Using revTPSS calculations run in VASP, the density of states near the Fermi level and maximum atomic spin moment were determined for 10 crystals that contain oxygen. The results are shown below. Structural relaxation had been carried out with PBE before the properties were calculated.

```
crystal	structure	DOS within 0.2 eV of the Fermi level (states/eV per atom)	max. spin moment of an atom (μB)
SmCuBiO4	I4mm	0.7	4.9
TiVO4	I-4m2	0.5	1.0
FeO	NiAs type	0.5	3.6
CaRu2SnO6	R32	0.5	0.9
ZnCuO2	P-4m2	0.5	0.6
CoCuGe2O6	R3	0.5	2.7
VWO4	Cmmm	0.3	1.7
Sr2PdIrO6	I4/m	0.3	1.3
TiFeO3	R-3	0.3	3.6
Ba2RuPbO6	C2/m	0.2	1.3
```

Comparing the maximum atomic spin moment with the density of states near the Fermi level across the table reveals no clear trend. The maximum atomic spin moment ranges from 0.6 μB for ZnCuO2 to 4.9 μB for SmCuBiO4.

Calculations of this kind do not show whether all of these crystals can actually be made, and some of them exist only on paper.